Debye temperature and bulk modulus of crystals with the zinc-blende structure

Calculated Debye temperature and bulk modulus are given for 11 crystals with the zinc-blende structure. The calculations were done with PBE+D3 in SIESTA.

```
crystal,elastic Debye temperature (K),bulk modulus (GPa)
AlSb,291.50,54.2
GaAs,334.33,67.8
AlAs,385.13,69.8
ZnTe,193.36,42.4
InAs,231.64,50.4
InSb,190.41,40.0
MgTe,179.05,35.3
GaSb,253.04,50.1
CdTe,136.36,32.9
CuBr,155.67,51.7
InP,287.24,60.4
```

The bulk modulus ranges from 32.9 GPa for CdTe to 69.8 GPa for AlAs. A tendency is seen between bulk modulus and Debye temperature. Where the bulk modulus is higher, the Debye temperature is mostly higher too. CuBr is an exception. Its bulk modulus is higher than that of ZnTe (51.7 GPa against 42.4 GPa). Yet its Debye temperature, 155.67 K, is lower than that of ZnTe, 193.36 K.